The table below lists the formation energy and volume per atom of 11 crystals that contain germanium, as calculated with PBE+D3 in CP2K 2026.2.

| crystal | formation energy (eV/atom) | volume per atom (Å³) |
|---|---|---|
| GeSn3C2 (Cm) | 0.8078 | 20.2 |
| Si2GeSnC2 (P3m1) | 0.4634 | 15.7 |
| Si3GeC2 (Cm) | 0.1716 | 13.1 |
| Ge5Pb (C2/m) | 0.1419 | 26.5 |
| GeTe2 (P4_2/nmc) | 0.0300 | 31.9 |
| Ge7Sn (Cm) | 0.0290 | 25.4 |
| GeSe2 (P4_2/nmc) | −0.2134 | 26.3 |
| GeS2 (P4_2/nmc) | −0.3789 | 22.6 |
| Ca2AgGe (P4/mmm) | −0.5370 | 24.0 |
| GeO2 (P4_2/nmc) | −1.4243 | 11.9 |
| Si3GeO8 (P2/m) | −2.3741 | 8.4 |

The table offers no clear connection between the volume per atom of a crystal and its formation energy. Of the crystals in the table, 3 contain silicon. Their mean volume per atom is 12.4 Å³, while that of the remaining crystals is 23.6 Å³.